## Calculated density and volume per atom for crystals of space group P-3m1

For this part of the report, 11 crystals of space group P-3m1 were calculated with optB88-vdW in CP2K 2026.2, and their density and volume per atom are given in the table. The column with the mean atomic mass was added from the formulas and was not an output of the calculations.

```
crystal    density (g/cm³)  volume per atom (Å³)  mean atomic mass (u)
Na2PtC2               4.77                 18.46                 53.02
Mo2Se3S               6.13                 20.81                 76.81
PtSnSe4               7.16                 24.35                104.95
ZrHf2S6               5.36                 22.06                 71.17
Sc2Ge2Te5             5.42                 29.74                 97.02
ZrTaN2               10.68                 11.67                 75.05
ZrNb2N3               7.86                 11.24                 53.18
HfNb2N3              10.15                 11.08                 67.72
AlAuTe2               7.74                 25.69                119.79
SrCd2As2              5.76                 26.67                 92.46
TiNb2N3               7.32                 10.42                 45.95
```

I found that a larger volume per atom usually went together with a higher mean atomic mass. Na2PtC2 and HfNb2N3 went against this. With 18.46 Å³, Na2PtC2 had a larger volume per atom than HfNb2N3, which had 11.08 Å³. Even so, the mean atomic mass of Na2PtC2, 53.02 u, was lower than that of HfNb2N3, 67.72 u. The series TiNb2N3 10.42 Å³, ZrNb2N3 11.24 Å³, HfNb2N3 11.08 Å³ replaced one element by the member below it in the same group, yet the volume per atom went up at some steps and down at others.